**A computational survey of density, volume per atom, bulk modulus and Debye temperature in crystals of three elements**

This table collects PET-OMAD-S results for the density, volume per atom, bulk modulus and Debye temperature of 13 crystals of three elements. I performed the calculations with UPET 0.3.1.

| crystal | structure | density (g/cm³) | volume per atom (Å³) | bulk modulus (GPa) | elastic Debye temperature (K) |
|---|---|---|---|---|---|
| NaPF6 | Fm-3m | 2.29 | 15.22 | 22 | 274 |
| Ca2PI | R-3m | 3.46 | 28.53 | 34 | 267 |
| CdPb4Te5 | I4/m | 8.17 | 32.09 | 42 | 162 |
| Sr3Hf3Al16 | C2/m | 4.61 | 20.13 | 66 | 348 |
| Be2TeS | P-4m2 | 4.11 | 17.94 | 72 | 436 |
| RbZnF3 | cubic perovskite | 4.98 | 13.86 | 78 | 382 |
| TaVAl6 | Cmmm | 5.43 | 15.06 | 127 | 543 |
| Hf2SiC | R-3m | 10.80 | 15.26 | 156 | 358 |
| Zn2PdPt | Pmmm | 12.98 | 13.83 | 168 | 310 |
| Ta10NbV | C2/m | 15.61 | 17.32 | 173 | 172 |
| TaW2Mo | Pmmm | 16.72 | 16.00 | 259 | 318 |
| TaNbN2 | P-6 | 11.10 | 11.29 | 286 | 563 |
| TaMoN2 | Pmm2 | 12.33 | 10.26 | 330 | 567 |

The bulk modulus ranges from 22 GPa for NaPF6 to 330 GPa for TaMoN2. Crystals with a higher density tend to have a higher bulk modulus as well.

An exception is found for CdPb4Te5 and Be2TeS: the density of CdPb4Te5 is higher (8.17 g/cm³ against 4.11 g/cm³), yet its bulk modulus is lower (42 GPa against 72 GPa). Among the crystals, 5 contain tantalum. Their mean bulk modulus is 235 GPa, compared with 80 GPa for the others.